Calculated with r2SCAN+rVV10 in VASP, the maximum atomic spin moment and maximum gap near the Fermi level of 16 point defects in crystals that contain oxygen are collected in the table below. Structures used here had been relaxed beforehand with r2SCAN.

```
crystal    crystal structure                                      defect  max. spin moment of an atom (μB)  max. gap near the Fermi level (eV)
K3TaO8                 I-42m   K vacancy (4-fold site), cell of 23 atoms                             0.108                                 3.8
Zn2SiO4                I-42d                  In-doped, cell of 28 atoms                             0.132                                 2.6
Na3ClO                 Pm-3m                  Se-doped, cell of 40 atoms                             0.135                                 2.7
ScAsO4              I4_1/amd                                      25% Si                             0.196                                 4.3
YBi2ClO4              P4/mmm                   S-doped, cell of 32 atoms                             0.357                                 1.2
Mg4ZnCdO6               P2/m  Mg vacancy (site 2 of 2), cell of 23 atoms                             0.403                                 2.7
BeO                 P4_2/mnm                Be vacancy, cell of 31 atoms                             0.403                                 7.3
Na3BiO4                 P2/c                  Ge-doped, cell of 32 atoms                             0.413                                 2.1
MgTiO3                   R-3                                      25% Nb                             0.422                                 3.8
TiZn2O4               P4_322                  Au-doped, cell of 28 atoms                             0.499                                 0.3
HfO2                  P2_1/c                                     12.5% N                             0.516                                 2.6
YNbO4                   C2/c                                     12.5% N                             0.538                                 2.0
ScAlO3                   R32                Al vacancy, cell of 39 atoms                             0.589                                 4.3
HfSn3O8                 C222                                     4.17% N                             0.624                                 2.0
Ca3WO6                P2_1/c                                    8.33% Cl                             0.678                                 2.9
LiIO3                   P6_3                  Co-doped, cell of 30 atoms                             1.961                                 2.4
```

In this set, knowing the maximum atomic spin moment of a crystal says little about its maximum gap near the Fermi level. The largest maximum atomic spin moment in the table belongs to Co-doped LiIO3 (1.961 μB), the smallest to the K vacancy in K3TaO8 (0.108 μB).